### Maximum shift of a host atom, defect formation energy and density of states near the Fermi level of boron interstitials from calculation

We calculated the maximum shift of a host atom, defect formation energy and density of states near the Fermi level of 13 boron interstitials with r2SCAN, using the unnamed plane-wave code, and collect the results in the table below.

```json
[
  {"crystal": "Ti6NO2", "crystal structure": "P-31m", "defect": "B interstitial, cell of 28 atoms", "max. shift of a host atom (Å)": 0.1, "defect formation energy (eV)": -0.45, "DOS within 0.4 eV of the Fermi level (states/eV per atom)": 0.51},
  {"crystal": "V15Ru", "crystal structure": "Pm-3m", "defect": "B interstitial, cell of 33 atoms", "max. shift of a host atom (Å)": 0.5, "defect formation energy (eV)": 0.49, "DOS within 0.4 eV of the Fermi level (states/eV per atom)": 1.23},
  {"crystal": "ZrNb3B8", "crystal structure": "P6/mmm", "defect": "B interstitial, cell of 25 atoms", "max. shift of a host atom (Å)": 0.3, "defect formation energy (eV)": 6.21, "DOS within 0.4 eV of the Fermi level (states/eV per atom)": 0.28},
  {"crystal": "NbB2", "crystal structure": "P6/mmm", "defect": "B interstitial, cell of 25 atoms", "max. shift of a host atom (Å)": 0.7, "defect formation energy (eV)": 7.29, "DOS within 0.4 eV of the Fermi level (states/eV per atom)": 0.28},
  {"crystal": "PdGe", "crystal structure": "Pnma", "defect": "B interstitial, cell of 33 atoms", "max. shift of a host atom (Å)": 0.3, "defect formation energy (eV)": 2.72, "DOS within 0.4 eV of the Fermi level (states/eV per atom)": 0.31},
  {"crystal": "ThIr2Si2", "crystal structure": "P4/nmm", "defect": "B interstitial, cell of 31 atoms", "max. shift of a host atom (Å)": 0.3, "defect formation energy (eV)": 1.71, "DOS within 0.4 eV of the Fermi level (states/eV per atom)": 0.37},
  {"crystal": "NiRu", "crystal structure": "R-3m", "defect": "B interstitial, cell of 33 atoms", "max. shift of a host atom (Å)": 0.3, "defect formation energy (eV)": -0.30, "DOS within 0.4 eV of the Fermi level (states/eV per atom)": 1.25},
  {"crystal": "In", "crystal structure": "R-3m", "defect": "B interstitial, cell of 28 atoms", "max. shift of a host atom (Å)": 0.1, "defect formation energy (eV)": 1.99, "DOS within 0.4 eV of the Fermi level (states/eV per atom)": 0.41},
  {"crystal": "ZrN", "crystal structure": "I4/mmm", "defect": "B interstitial, +1.6% biaxial strain in the (001) plane, cell of 33 atoms", "max. shift of a host atom (Å)": 1.5, "defect formation energy (eV)": 3.28, "DOS within 0.4 eV of the Fermi level (states/eV per atom)": 0.28},
  {"crystal": "Mo3B2", "crystal structure": "P4/mbm", "defect": "B interstitial, cell of 31 atoms", "max. shift of a host atom (Å)": 0.4, "defect formation energy (eV)": 3.04, "DOS within 0.4 eV of the Fermi level (states/eV per atom)": 0.49},
  {"crystal": "TaN", "crystal structure": "WC type", "defect": "B interstitial, −2.4% biaxial strain in the (0001) plane, cell of 37 atoms", "max. shift of a host atom (Å)": 0.1, "defect formation energy (eV)": 6.69, "DOS within 0.4 eV of the Fermi level (states/eV per atom)": 0.20},
  {"crystal": "Li", "crystal structure": "fcc", "defect": "B interstitial, cell of 37 atoms", "max. shift of a host atom (Å)": 0.7, "defect formation energy (eV)": 1.79, "DOS within 0.4 eV of the Fermi level (states/eV per atom)": 0.43},
  {"crystal": "ThRu2B2", "crystal structure": "Fddd", "defect": "B interstitial, cell of 31 atoms", "max. shift of a host atom (Å)": 0.9, "defect formation energy (eV)": 1.57, "DOS within 0.4 eV of the Fermi level (states/eV per atom)": 0.37}
]
```

Of all entries, the density of states near the Fermi level is highest for the B interstitial in NiRu, at 1.25 states/eV per atom, and lowest for the B interstitial in TaN, at 0.20 states/eV per atom. A higher defect formation energy is, for most of the crystals, accompanied by a lower density of states near the Fermi level.

Comparing the B interstitial in Mo3B2 and the B interstitial in ThIr2Si2 shows a deviation from this behaviour, since the B interstitial in Mo3B2 combines a higher defect formation energy (3.04 eV against 1.71 eV) with a density of states near the Fermi level that is higher (0.49 states/eV per atom against 0.37 states/eV per atom). Separating the 3 crystals that contain ruthenium from the rest gives mean values of the density of states near the Fermi level of 0.95 states/eV per atom and 0.36 states/eV per atom, respectively.